**Exercise on crystals of space group C2 that contain fluorine: lattice parameter a, lattice parameter b and band gap**

Using VASP at the r2SCAN level, we computed the lattice parameter a, lattice parameter b and band gap of 8 crystals of space group C2 that contain fluorine. The table collects these results. Mind that the mean atomic mass was not calculated in the same sense as the other columns: it is fixed by the chemical formula.

\begin{tabular}{lrrrr}
\hline
crystal & a (Å) & b (Å) & band gap (eV) & mean atomic mass (u) \\
\hline
Sc2In2Sb3F3 & 12.0780 & 6.36 & 0.0 & 74.2 \\
Sc2In2As3F3 & 11.7978 & 6.06 & 0.5 & 60.1 \\
Sc2In2P3F3 & 11.6646 & 5.94 & 0.7 & 46.9 \\
MgV2ZnF10 & 8.5040 & 6.11 & 1.0 & 27.3 \\
MgZnCo2F10 & 8.3916 & 6.10 & 1.2 & 28.4 \\
MgZnFe2F10 & 8.4646 & 6.10 & 2.0 & 28.0 \\
Sc2In2N3F3 & 10.6102 & 5.19 & 2.1 & 41.9 \\
Al4N3F3 & 9.3551 & 4.58 & 3.8 & 20.7 \\
\hline
\end{tabular}

Compare the lattice parameter a with the mean atomic mass: where one is larger, the other is usually higher too. Al4N3F3 and MgZnCo2F10 go against this. The lattice parameter a is larger for Al4N3F3 (9.3551 Å) than for MgZnCo2F10 (8.3916 Å), whereas the mean atomic mass of Al4N3F3, 20.7 u, is lower than that of MgZnCo2F10, 28.4 u.